**Computed Poisson's ratio, volume per atom, elastic constant C12 and density for crystals that contain copper**

Using the unnamed code, rVV10 calculations were carried out for 9 crystals that contain copper. The table holds their calculated Poisson's ratio, volume per atom, elastic constant C12 and density.

```
crystal        structure  Poisson's ratio  volume per atom (Å³)  C12 (GPa)  density (g/cm³)
CoCuSe2            P-4m2            0.292                19.652       13.8              5.9
CuI2            P4_2/nmc            0.361                32.656       17.4              5.4
CrCu2S4            P-42m            0.287                20.466       17.4              3.6
Cu2SnCl6             R-3            0.305                23.375       18.0              3.6
Cu2GeCl6             R-3            0.296                21.982       19.9              3.5
ZrCu2Cl6             R-3            0.325                23.209       21.3              3.4
CuH12C4N20Cl2       P4nc            0.312                10.095       25.3              2.0
CuH12C4N20F2        P4nc            0.268                 9.072       39.0              2.1
YCu            CsCl type            0.296                21.161       51.3              6.0
```

Of all entries, CuI2 gave the highest Poisson's ratio (0.361) and CuH12C4N20F2 the lowest (0.268). Where the Poisson's ratio was higher, the volume per atom was usually larger too. Against this, CuH12C4N20Cl2 had a higher Poisson's ratio than Cu2GeCl6 (0.312 and 0.296), while its volume per atom was smaller (10.095 Å³ and 21.982 Å³).